This memo covers 14 sheets that contain tungsten. Their mean nearest-neighbour distance, minimum direct gap, energy above the bulk and layer spacing come from PBE+D3(BJ) calculations run in the unnamed plane-wave code and are given in the table that follows.

| crystal | form | mean nearest-neighbour distance (Å) | minimum direct gap (eV) | energy above the bulk (J/m²) | layer spacing (Å) |
|---|---|---|---|---|---|
| Cu2WS4 | 3 layers | 2.2605 | 1.596 | 0.40 | 5.08 |
| WMoO4 | 3 layers | 2.0301 | 1.473 | 0.49 | 5.01 |
| WMoS4 | 3 layers | 2.4030 | 1.569 | 0.56 | 6.07 |
| W4MoS10 | 2 layers | 2.4062 | 1.597 | 0.57 | 6.05 |
| W2MoS6 | 3 layers | 2.4039 | 1.445 | 0.57 | 6.04 |
| WMo2S6 | 3 layers | 2.4024 | 1.004 | 0.57 | 6.02 |
| W4SeS7 | 2 layers | 2.4190 | 1.687 | 0.58 | 6.12 |
| W2Se3S | 2 layers | 2.4701 | 1.475 | 0.58 | 6.36 |
| WMoSe2S2 | 5 layers | 2.4443 | 1.249 | 0.59 | 6.28 |
| WMoSe3S | 2 layers | 2.4689 | 1.208 | 0.59 | 6.33 |
| WMoTe4 | 4 layers | 2.7397 | 0.860 | 0.60 | 6.77 |
| WMoSe4 | 3 layers | 2.5303 | 1.221 | 0.60 | 6.39 |
| W2SeS3 | 4 layers | 2.4274 | 0.458 | 0.62 | 6.17 |
| W2TeS3 | 2 layers | 2.4585 | 0.769 | 0.65 | 6.42 |

The energy above the bulk spans a range from 0.40 J/m² for Cu2WS4 up to 0.65 J/m² for W2TeS3. The table shows a positive tendency between energy above the bulk and layer spacing. A higher energy above the bulk mostly comes with a larger layer spacing. A counterexample: W2SeS3 (energy above the bulk 0.62 J/m², layer spacing 6.17 Å) and W2Se3S (energy above the bulk 0.58 J/m², layer spacing 6.36 Å). The energy above the bulk of W2SeS3 is higher, yet its layer spacing is smaller. A second exception is W2MoS6, which has a higher energy above the bulk than WMoS4 (0.57 J/m² against 0.56 J/m²), yet its layer spacing is smaller than that of WMoS4 (6.04 Å against 6.07 Å).